The numbers below are calculated, not measured. They give longitudinal speed of sound and volume per atom for 11 crystals that contain tin, from PBE runs in the unnamed code.

| crystal | structure | longitudinal speed of sound (km/s) | volume per atom (Å³) |
|---|---|---|---|
| Hf2TiSnO8 | P2 | 5.94 | 13.668 |
| SnS2 | Fd-3m | 4.14 | 24.471 |
| KTlSnF6 | P3m1 | 2.48 | 17.620 |
| Si2GeSnO8 | C2 | 3.82 | 16.263 |
| SiGeSn2O8 | P2/m | 7.60 | 10.666 |
| ZrSnTe | P4/nmm | 4.52 | 24.697 |
| Mg4Si3SnN8 | P3m1 | 8.03 | 11.840 |
| GeSnO4 | Immm | 6.93 | 11.179 |
| Cu2AgSn | P4/mmm | 3.76 | 16.259 |
| WMo2Sn6 | C222 | 4.66 | 19.909 |
| Zr2GeSnO8 | I-42m | 6.57 | 11.253 |

SiGeSn2O8 has the smallest volume per atom here, 10.666 Å³. At the other end is ZrSnTe, with 24.697 Å³. There is a rough inverse trend. A larger volume per atom mostly comes with a lower longitudinal speed of sound. ZrSnTe and KTlSnF6 go against this. ZrSnTe has the larger volume per atom of the two (24.697 Å³ against 17.620 Å³), but its longitudinal speed of sound is higher: 4.52 km/s against 2.48 km/s. I split the table. The 5 crystals that contain oxygen average 12.606 Å³ in volume per atom. The remaining ones average 19.133 Å³.